### Lattice thermal conductivity at 300 K and Debye temperature in crystals of three elements

I calculated the lattice thermal conductivity at 300 K and Debye temperature of 7 crystals of three elements with PBEsol in GPAW, and the table below lists the results.

```
crystal   structure  lattice thermal conductivity at 300 K (W/(m K))  elastic Debye temperature (K)
CsKS         P4/nmm                                             0.72                         158.33
CsScSe2        R-3m                                             2.57                         247.98
CaCd2P2       P-3m1                                             3.59                         326.65
CaMg2P2       P-3m1                                             7.55                         509.69
Al2InAs3       P3m1                                            20.39                         317.96
Al2SbP        P-4m2                                            33.20                         364.68
AlInP2        P-4m2                                            34.45                         375.34
```

Of all entries, CaMg2P2 comes out with the highest Debye temperature (509.69 K), while CsKS has the lowest (158.33 K). As a rule, a higher lattice thermal conductivity at 300 K goes with a higher Debye temperature in this table. Al2SbP does not fit this: its lattice thermal conductivity at 300 K is higher than that of CaMg2P2 (33.20 W/(m K) against 7.55 W/(m K)), yet its Debye temperature is lower (364.68 K against 509.69 K).